# Point defects in crystals that contain oxygen compared by maximum atomic spin moment and maximum gap near the Fermi level

I run WC calculations in GPAW for 12 point defects in crystals that contain oxygen, and the table shows the resulting maximum atomic spin moment and maximum gap near the Fermi level. The geometries are those relaxed with PBE, a separate step with another method.

| crystal | crystal structure | defect | max. spin moment of an atom (μB) | max. gap near the Fermi level (eV) |
|---|---|---|---|---|
| LiO | P6_3/mmc | P-doped, cell of 32 atoms | 0.24 | 0.54 |
| TiO2 | Pnma | V-doped, cell of 24 atoms | 0.83 | 2.38 |
| HfSi2SnO8 | I-4m2 | 25% B | 0.14 | 1.96 |
| ZrHfO4 | P-4m2 | Zr vacancy, cell of 23 atoms | 0.41 | 3.24 |
| LiCoO2 | R-3m | Cl-doped, cell of 28 atoms | 0.29 | 0.56 |
| Ba2SrTi3O9 | Pm | 11.1% N | 0.29 | 0.33 |
| LaYTa2O8 | P2 | 12.5% Cl | 0.58 | 3.81 |
| LaYO3 | P3m1 | 25% Ti, −1.2% biaxial strain in the (0001) plane | 0.32 | 2.86 |
| ZrSiO4 | I-4m2 | Ta-doped, −3.6% biaxial strain in the (001) plane, cell of 30 atoms | 0.42 | 2.99 |
| AlGa3O6 | Cm | Ga vacancy (site 1 of 3), cell of 29 atoms | 0.30 | 2.47 |
| ScAlO3 | R32 | 16.7% F | 0.34 | 3.59 |
| MgZnO2 | Cm | 16.7% N | 0.29 | 0.72 |

Crystals with a larger maximum gap near the Fermi level mostly have a larger maximum atomic spin moment as well, though not without exception. Compare ScAlO3 with 16.7% F with V-doped TiO2. The maximum gap near the Fermi level is 3.59 eV for ScAlO3 with 16.7% F and 2.38 eV for V-doped TiO2. The maximum atomic spin moment is 0.34 μB and 0.83 μB. So ScAlO3 with 16.7% F has the larger maximum gap near the Fermi level and yet the smaller maximum atomic spin moment.